### Calculated bulk modulus and volume per atom for crystals that contain nitrogen

The values in this table are bulk modulus and volume per atom for 14 crystals that contain nitrogen, calculated in UPET at the PET-OMAD-S level.

```
crystal      structure  bulk modulus (GPa)  volume per atom (Å³)
B2PN               R3m                 220                 8.674
TaNbV4N6          Amm2                 314                 9.073
TaW2CN2          P-6m2                 360                10.344
ZrTiN2          P4/mmm                 256                10.652
HfWCN             P31m                 284                11.037
YSc5N6            C2/m                 193                11.678
Cd2SiGeN4         P2_1                 166                12.422
Y3Sc4N7           C2/m                 176                12.495
Y3TiN4           Pm-3m                 170                13.071
Ge2SnN4         P2_1/m                 157                13.736
ZrTiN           Pmn2_1                 181                13.857
Zn2Ge2N3Cl3         R3                 102                14.420
Y7GaN8           P-6m2                 133                16.161
Al3As2N         Cmc2_1                  98                17.580
```

TaW2CN2 has the highest bulk modulus, at 360 GPa, while Al3As2N has the lowest, at 98 GPa. Crystals with a larger volume per atom tend to have a lower bulk modulus, though this is a tendency rather than a strict rule. The trend does not hold everywhere. ZrTiN has a larger volume per atom than Cd2SiGeN4 (13.857 Å³ vs. 12.422 Å³), and still its bulk modulus (181 GPa) is higher than that of Cd2SiGeN4 (166 GPa). B2PN and TaW2CN2 break the pattern as well. Although TaW2CN2 has the larger volume per atom (10.344 Å³, compared with 8.674 Å³ for B2PN), its bulk modulus of 360 GPa is higher than the 220 GPa of B2PN. Among the crystals, 3 contain germanium. Their average bulk modulus is 142 GPa, against 217 GPa for the rest of the table.